### Table of maximum atomic spin moment, maximum gap near the Fermi level and defect formation energy for point defects in crystals that contain aluminium

The table covers 15 point defects in crystals that contain aluminium. For each one it lists the maximum atomic spin moment, maximum gap near the Fermi level and defect formation energy, as calculated in Quantum ESPRESSO 7.5 with PBE.

```
crystal     crystal structure                                                                  defect  max. spin moment of an atom (μB)  max. gap near the Fermi level (eV)  defect formation energy (eV)
Al2Ga2GeO8                 Cm                              Al vacancy (4-fold site), cell of 25 atoms                             0.496                                 2.5                        11.900
AlGaO3                    R32                                            Al vacancy, cell of 39 atoms                             0.346                                 3.5                        11.667
Al3GaO6                    R3                              Al vacancy (site 3 of 3), cell of 39 atoms                             0.368                                 4.1                        11.574
ScAlO3                   C2/m                                            Al vacancy, cell of 29 atoms                             0.487                                 3.5                        11.147
ZnAl4CdO8               F-43m                                            Al vacancy, cell of 27 atoms                             0.432                                 2.6                        10.997
ScAlN2                   P3m1                                            Sc vacancy, cell of 35 atoms                             0.496                                 2.3                         9.623
AlN               zinc blende                                            Al vacancy, cell of 31 atoms                             0.451                                 2.4                         8.866
Al2GaN3                    Cm                              Ga vacancy (site 2 of 2), cell of 35 atoms                             0.454                                 2.2                         7.032
GaAlN2                  P-4m2                                            Ga vacancy, cell of 31 atoms                             0.451                                 1.9                         6.935
ZnAl2Se4                  I-4                              Al vacancy (site 1 of 2), cell of 34 atoms                             0.296                                 1.8                         4.912
Al2GaInN4                  Pm                                        N interstitial, cell of 33 atoms                             0.320                                 0.6                         3.281
Al5GaN6                    Cm                                        H interstitial, cell of 37 atoms                             0.080                                 2.5                         3.233
Al3As2P                    Cm                                        P interstitial, cell of 37 atoms                             0.119                                 0.6                         2.967
Li2VAlO4                 P2/m                                             V vacancy, cell of 31 atoms                             0.924                                 1.6                         2.098
Al2PN                     R3m  P vacancy, +0.75% biaxial strain in the (0001) plane, cell of 27 atoms                             0.061                                 0.4                         1.589
```

A higher defect formation energy usually goes with a larger maximum gap near the Fermi level in this table. This is a tendency, and it has exceptions. The Ga vacancy in Al2GaN3 and the H interstitial in Al5GaN6 run against this: the Ga vacancy in Al2GaN3 has the higher defect formation energy (7.032 eV against 3.233 eV), yet its maximum gap near the Fermi level is smaller (2.2 eV against 2.5 eV). The Al vacancy in Al2Ga2GeO8 and the Al vacancy in ScAlO3 likewise do not follow the tendency. With 11.900 eV, the Al vacancy in Al2Ga2GeO8 has the higher defect formation energy (compared with 11.147 eV for the Al vacancy in ScAlO3), but the maximum gap near the Fermi level of the Al vacancy in Al2Ga2GeO8 is smaller, 2.5 eV as opposed to 3.5 eV. The 6 crystals that contain oxygen have a mean maximum gap near the Fermi level of 3.0 eV. For the others the mean is 1.6 eV. If we sort the table by maximum gap near the Fermi level, the Al vacancy in Al3GaO6 comes out on top with 4.1 eV and the P vacancy in Al2PN at the bottom with 0.4 eV. With 3.281 eV and 3.233 eV, the N interstitial in Al2GaInN4 and the H interstitial in Al5GaN6 are almost equal in defect formation energy, yet the maximum gap near the Fermi level is 0.6 eV for the N interstitial in Al2GaInN4 and 2.5 eV for the H interstitial in Al5GaN6. Each defect is taken as neutral, and any atom added or removed is exchanged with the pure element.